**Table of elastic constant C12, formation energy and elastic constant C33 for crystals that contain silver**

The table lists the elastic constant C12, formation energy and elastic constant C33 of 9 crystals that contain silver. All values were calculated with PBE in the unnamed plane-wave code.

```
crystal,structure,C12 (GPa),formation energy (eV/atom),C33 (GPa)
CdAg2GeSe4,I-42m,41,-0.3059,59.2
LiAgC12,P6/mmm,99,0.0142,4.3
ScAlAg2O4,P-3m1,75,-2.0518,374.6
Al4Ni3Ag,R-3m,91,-0.2662,294.3
AgPtSn2,P-3m1,73,-0.2874,121.7
CuAgSn,I4/mmm,38,0.0437,126.7
ZnAgPt2,P4/mmm,93,-0.2835,188.2
ZrZnAgC2,I-4m2,101,0.4588,150.3
Cd2AgCCl,P4/mmm,56,0.2799,119.5
```

The formation energy ranges from -2.0518 eV/atom for ScAlAg2O4 to 0.4588 eV/atom for ZrZnAgC2. No clear trend links the elastic constant C12 to the formation energy in these crystals. The mean formation energy is 0.2510 eV/atom for the 3 crystals that contain carbon. It is -0.5252 eV/atom for the remaining ones.